### Calculated minimum direct gap and effective electron mass of crystals of three elements

The table lists the minimum direct gap and effective electron mass of 8 crystals of three elements, calculated with SCAN+rVV10 in VASP. The crystal structures were relaxed beforehand with HSE06.

| crystal | structure | minimum direct gap (eV) | electron mass (mₑ) |
|---|---|---|---|
| Sr2MgSb2 | Cmc2_1 | 1.409 | 0.30 |
| Bi2SeO6 | Ccce | 2.617 | 0.47 |
| Ca2PtO4 | Pbam | 1.908 | 0.92 |
| Ba2MgAs2 | Cmc2_1 | 1.244 | 0.43 |
| MgCN2 | R-3m | 4.966 | 0.92 |
| MgHgS2 | Cm | 1.358 | 0.19 |
| Si3GeC2 | Cmc2_1 | 1.706 | 0.30 |
| YVO4 | I4_1/amd | 3.384 | 1.15 |

In terms of minimum direct gap, MgCN2 comes top with 4.966 eV and Ba2MgAs2 bottom with 1.244 eV. On the whole, the minimum direct gap tends to be larger where the effective electron mass is larger. The tendency does not hold for Ba2MgAs2 and Sr2MgSb2. Although Ba2MgAs2 has a larger effective electron mass (0.43 mₑ, against 0.30 mₑ for Sr2MgSb2), its minimum direct gap of 1.244 eV is smaller than the 1.409 eV of Sr2MgSb2.